The following table presents calculated values of the effective hole mass and electronic permittivity for 10 crystals that contain oxygen. The calculations were performed in VASP 6.6.1 with LDA. The crystal structures used in these calculations had previously been relaxed with r2SCAN.

```
crystal	structure	hole mass (mₑ)	electronic relative permittivity
CaGaAsO	P6_3mc	0.20	8.665
CaAlAsO	P6_3mc	0.32	6.723
Ti2SnPbO6	I4mm	0.63	6.600
Ba2TaAsO6	Fm-3m	0.34	6.165
Sr3HfTiO7	I4mm	1.39	4.828
HfZn2SiO6	R3	2.89	4.497
Ca2TaAlO6	Fm-3m	1.12	4.439
Zn2SiSnO6	R3	2.35	4.332
Ca2SiGeO6	Fm-3m	0.88	4.020
ZnCO3	R-3c	1.66	3.476
```

On the whole, the electronic permittivity is lower where the effective hole mass is larger. The tendency does not hold for HfZn2SiO6 and Ca2SiGeO6. The effective hole mass is 2.89 mₑ for HfZn2SiO6 and 0.88 mₑ for Ca2SiGeO6, but the electronic permittivity of HfZn2SiO6, 4.497, is higher than the 4.020 of Ca2SiGeO6. Averaged over the 3 crystals that contain zinc, the effective hole mass is 2.30 mₑ. For the others, the mean is 0.70 mₑ. The largest effective hole mass in the table belongs to HfZn2SiO6, at 2.89 mₑ, while the smallest is that of CaGaAsO, at 0.20 mₑ.

Whether each of these crystals can actually be prepared is not determined by calculations of this type, and several exist only on paper.